**Calculated band gaps of crystals that contain boron**

Using VASP at the r2SCAN+rVV10 level, we obtain the band gaps for 9 crystals that contain boron. The table below summarizes them. A relaxation with rev-vdW-DF2 precedes these calculations and fixes the crystal structures. Unlike the other columns, the mean atomic mass requires no calculation, since the formula determines it.

```
crystal     structure  band gap (eV)  mean atomic mass (u)
BSb          P6_3/mmc          0.000                 66.28
B3SbN4           C2/m          0.000                 26.28
Al2InBN4         P3m1          0.000                 29.45
YAlB2N4          P3m1          0.656                 24.19
B2SbN3           C2/m          0.745                 30.90
AlB5N6           Amm2          2.843                 13.76
BN           P6_3/mmc          4.089                 12.41
BN                R3m          4.603                 12.41
BN        zinc blende          4.925                 12.41
```

The table shows a general tendency for the band gap to drop as the mean atomic mass grows. Compare B2SbN3 with B3SbN4. The mean atomic mass of B2SbN3 is higher (30.90 u against 26.28 u), while its band gap is larger (0.745 eV against 0.000 eV). The mean band gap is 0.248 eV among the 3 crystals that contain antimony and 2.853 eV among the others.